We calculated the band gaps of 11 crystals that contain sulfur with TPSS, using VASP, and collect the results here. All calculations start from structures relaxed with r2SCAN+D3(BJ). The mean atomic mass is not a result of the calculations. It follows directly from the formula.

| crystal | structure | band gap (eV) | mean atomic mass (u) |
|---|---|---|---|
| Hf3TeSe3S2 | P3m1 | 0.000 | 107.12 |
| Ta2ReSe4S2 | P3m1 | 0.000 | 103.12 |
| ReMo3Se4S4 | Pm | 0.000 | 76.52 |
| NbMo2Se3S3 | P3m1 | 0.000 | 68.66 |
| Sn3Se4S2 | P3m1 | 0.742 | 81.79 |
| Sn2Se3S | Pc | 0.794 | 84.40 |
| MoSeS | R3m | 0.822 | 68.99 |
| Sn2Se3S | Cm | 0.842 | 84.40 |
| GaInSeS | R3m | 0.872 | 73.89 |
| Sn2SeS3 | Pm | 1.135 | 68.76 |
| BiS2 | C2/m | 1.143 | 91.03 |

Sorting the crystals by band gap does not put them in any recognizable order of mean atomic mass. Averaged over the 4 crystals that contain tin, the band gap is 0.878 eV. For the rest of the table it is 0.405 eV.